Crystals of three elements, calculated Fermi velocity and density of states near the Fermi level

The table below lists the Fermi velocity and density of states near the Fermi level of 8 crystals of three elements, calculated at the PW91 level with Quantum ESPRESSO 7.5. Structural relaxation was carried out separately, with r2SCAN, prior to these calculations. The mean atomic mass is derived from the formula, not from the calculations.

<table>
<tr><th>crystal</th><th>mean Fermi velocity (×10⁵ m/s)</th><th>DOS within 0.2 eV of the Fermi level (states/eV per atom)</th><th>mean atomic mass (u)</th></tr>
<tr><td>TiAlRu2 (P4/mmm)</td><td>3.846</td><td>0.62</td><td>69.25</td></tr>
<tr><td>ZrTaC2 (P4/mmm)</td><td>7.451</td><td>0.29</td><td>74.05</td></tr>
<tr><td>TiNbRu2 (P4/mmm)</td><td>3.114</td><td>0.79</td><td>85.73</td></tr>
<tr><td>ZrTaGe2 (P4/mmm)</td><td>4.486</td><td>0.53</td><td>104.36</td></tr>
<tr><td>TiTaRu2 (P4/mmm)</td><td>2.951</td><td>0.82</td><td>107.74</td></tr>
<tr><td>Ta2AlGe (Immm)</td><td>5.310</td><td>0.48</td><td>115.38</td></tr>
<tr><td>Ta2SiGe (Immm)</td><td>6.744</td><td>0.47</td><td>115.65</td></tr>
<tr><td>AuHg2Bi (F-43m)</td><td>7.774</td><td>0.54</td><td>201.78</td></tr>
</table>

A higher Fermi velocity tends to go with a lower density of states near the Fermi level, although not in every case. AuHg2Bi and Ta2AlGe are an exception: the Fermi velocity of AuHg2Bi is higher (7.774 ×10⁵ m/s against 5.310 ×10⁵ m/s), but its density of states near the Fermi level of 0.54 states/eV per atom is higher than that of Ta2AlGe (0.48 states/eV per atom).